## Iron-doped crystals that contain platinum compared by distance to the site's neighbours, substitution energy and change in volume per atom

For 7 iron-doped crystals that contain platinum, the distance to the site's neighbours, substitution energy and change in volume per atom were computed at the r2SCAN level with the unnamed plane-wave code. The table gives the results.

```
crystal,crystal structure,defect,mean distance to neighbours (Å),substitution energy (eV),change in volume (%)
Al3NiCuPt,R3m,"Fe-doped, cell of 24 atoms",2.73,0.2,0.793
Al2Pt,antifluorite,"Fe-doped, cell of 48 atoms",2.51,3.2,-0.343
Cu3Pt,Cu3Au type,"Fe-doped, cell of 32 atoms",2.57,1.3,-0.603
AgPt3,Cu3Au type,"Fe-doped, cell of 32 atoms",2.75,-1.1,-0.745
V3Pt,Pm-3n,"Fe-doped, cell of 32 atoms",2.60,1.5,-1.229
PtTe2,CdI2 type,"Fe-doped, cell of 27 atoms",2.57,1.3,-1.542
PtSi,Pnma,"Fe-doped, cell of 32 atoms",2.57,0.7,-1.612
```

Fe-doped Al2Pt reaches the highest substitution energy in the table (3.2 eV), while Fe-doped AgPt3 has the lowest (-1.1 eV). In most pairs of crystals, the one with the larger distance to the site's neighbours has the lower substitution energy. Fe-doped V3Pt and Fe-doped PtSi go against this tendency. Fe-doped V3Pt has the larger distance to the site's neighbours (2.60 Å against 2.57 Å), yet its substitution energy, 1.5 eV, is higher than that of Fe-doped PtSi, 0.7 eV.